### Films that contain aluminium: mean nearest-neighbour distance and surface energy

In this table, 15 films that contain aluminium appear with their mean nearest-neighbour distance and surface energy. None of the numbers were measured. All were calculated with EAM in LAMMPS.

```
crystal	crystal structure	film	mean nearest-neighbour distance (Å)	surface energy (J/m²)
Al4Ni(10-11)	R-3m	4.9 Å	2.6020	1.14
Al6Co(100)	C2/m	12.9 Å	2.4833	1.26
AlCu5(100)	C2/m	6.3 Å	2.5480	1.30
Al2CuAg(11-20)	R3m	8.6 Å	2.6610	1.21
TaAl(11-20)	WC type	7.3 Å	2.7362	1.61
Al4Cu3(100)	C2/m	8.8 Å	2.5522	1.22
MgAl(001)	P2/m	15.1 Å	2.8681	0.62
Al5Ni2(11-20)	R-3m	7.0 Å	2.5113	1.35
TiAl2(100)	Cmmm	11.8 Å	2.8098	1.05
Al3Ni2(0001)	P-3m1	14.7 Å	2.4305	1.36
Al5Ag(001)	P2/m	20.8 Å	2.8378	0.98
AlCu(11-20)	R-3m	6.9 Å	2.5694	1.43
ZrAl3(100)	I4/mmm	6.0 Å	2.8912	1.03
Al4Ag(10-11)	R-3m	7.5 Å	2.7572	1.06
Al7Cu(110)	Pmmm	6.8 Å	2.7541	1.00
```

Of all entries, TaAl(11-20) has the highest surface energy (1.61 J/m²) and MgAl(001) the lowest (0.62 J/m²). On the whole, mean nearest-neighbour distance and surface energy move in opposite directions: where the mean nearest-neighbour distance is larger, the surface energy tends to be lower.

Not every pair follows this. TaAl(11-20) has a larger mean nearest-neighbour distance than Al6Co(100), 2.7362 Å against 2.4833 Å, yet its surface energy is higher: 1.61 J/m² against 1.26 J/m². With mean nearest-neighbour distance values of 2.7362 Å and 2.7541 Å, TaAl(11-20) and Al7Cu(110) are almost alike in this respect. Their surface energy, however, differs clearly, at 1.61 J/m² and 1.00 J/m².